Crystals of space group Pmn2_1: Poisson's ratio and formation energy

For 14 crystals of space group Pmn2_1, Poisson's ratio and formation energy were calculated with PBEsol, using VASP 6.6.1. The table gives the results.

```
crystal    Poisson's ratio  formation energy (eV/atom)
GaInSe2               0.23                       -0.46
AlCuS2                0.33                       -0.75
In2AsP                0.30                       -0.19
TiWO4                 0.30                       -2.53
Ag3PSe4               0.38                       -0.07
AlCuTe2               0.31                       -0.23
Cd2TeS                0.36                       -0.47
NiPdSi2               0.33                       -0.56
AlInS2                0.21                       -0.69
K2Na2AsCl             0.29                       -0.82
Al2PN                 0.31                       -0.79
LiBiTeSe              0.29                       -0.54
RuSO                  0.28                       -0.81
Al2SbAs               0.27                       -0.25
```

The formation energy ranges from -2.53 eV/atom for TiWO4 to -0.07 eV/atom for Ag3PSe4. In this table, Poisson's ratio and formation energy show no clear relation.